## A table of mean nearest-neighbour distance, density and formation energy for crystals of space group Fd-3m

This table brings together 11 crystals of space group Fd-3m and their mean nearest-neighbour distance, density and formation energy. The numbers come from PBEsol calculations run in GPAW. Keep in mind that the mean atomic mass column is taken from the formula, not from the calculations.

```
crystal,mean nearest-neighbour distance (Å),density (g/cm³),formation energy (eV/atom),mean atomic mass (u)
NaTl,3.23,7.308,-0.137,114
SnTe2,2.97,6.854,-0.090,125
Al3Te4,2.69,5.094,-0.308,84
SnS2,2.57,4.390,-0.453,61
MnS2,2.31,3.852,-0.582,40
Pb2Bi2O7,2.22,9.749,-1.090,86
Fe3S4,2.15,4.898,-0.492,42
Ti2C,2.09,4.580,-0.709,36
Y2Ti2O7,2.01,5.050,-3.428,35
Lu2Si2O7,1.89,7.942,-3.175,47
Si3N4,1.81,3.979,-1.102,20
```

If you sort the crystals by formation energy, the mean nearest-neighbour distance generally climbs along with it, if not at every single step. Not all crystals follow this pattern. The formation energy is higher for Si3N4 (-1.102 eV/atom) than for Y2Ti2O7 (-3.428 eV/atom), whereas the mean nearest-neighbour distance of Si3N4 (1.81 Å) is smaller than that of Y2Ti2O7 (2.01 Å). The mean formation energy is -2.564 eV/atom among the 3 crystals that contain oxygen, compared with -0.484 eV/atom among the rest.